### Sheets that contain selenium: minimum direct gap, electron affinity and ionisation energy

VASP calculations with HSEsol give the minimum direct gap, electron affinity and ionisation energy of the 6 sheets that contain selenium listed here. Before these calculations, each structure was relaxed with rev-vdW-DF2.

```
crystal           form  minimum direct gap (eV)  electron affinity (eV)  ionisation energy (eV)
PtSnSe4   single layer                    1.888                    4.63                   6.107
MgIn2Se4  single layer                    1.580                    4.39                   5.957
W2SeS3        2 layers                    2.206                    3.56                   5.404
Mo2Te3Se      2 layers                    1.547                    3.67                   5.006
PbSe          2 layers                    1.569                    3.34                   4.877
SnSe          3 layers                    1.334                    3.59                   4.742
```

The minimum direct gap ranges from 1.334 eV for SnSe to 2.206 eV for W2SeS3. Crystals with a higher ionisation energy mostly have a larger minimum direct gap as well. The trend does not hold for PtSnSe4 and W2SeS3: with a higher ionisation energy (6.107 eV against 5.404 eV), PtSnSe4 has a smaller minimum direct gap (1.888 eV against 2.206 eV).